The work function, net spin moment per atom and density of states near the Fermi level given here for 8 films that contain iron came from r2SCAN calculations run in VASP. The crystal structures had been relaxed with PBE before these calculations.

```
crystal,crystal structure,film,work function (eV),net moment per atom (μB),DOS within 0.2 eV of the Fermi level (states/eV per atom)
FeCo(110),CsCl type,12.1 Å,4.87,2.4,0.374
MnFeNi2(100),I-4m2,5.3 Å,4.40,2.1,0.785
FeNi(11-20),R-3m,3.8 Å,3.97,1.9,0.763
Fe2NiRu(110),P4/mmm,4.2 Å,4.76,2.1,0.789
Fe3Pt(111),–,"9 Å, Fe at the surface",4.94,2.4,1.164
FePd(11-20),R-3m,9.5 Å,4.33,1.7,0.737
AlFe3(110),–,"8 Å, Fe at the surface",4.73,1.9,0.777
Fe3Pd(111),Cu3Au type,8.6 Å,4.75,2.3,1.122
```

In most pairs of crystals, the one with the larger net spin moment per atom also had the larger work function. An example that did not follow was MnFeNi2(100) against AlFe3(110). The net spin moment per atom was 2.1 μB for MnFeNi2(100) and 1.9 μB for AlFe3(110), yet the work function of MnFeNi2(100) (4.40 eV) was smaller than that of AlFe3(110) (4.73 eV).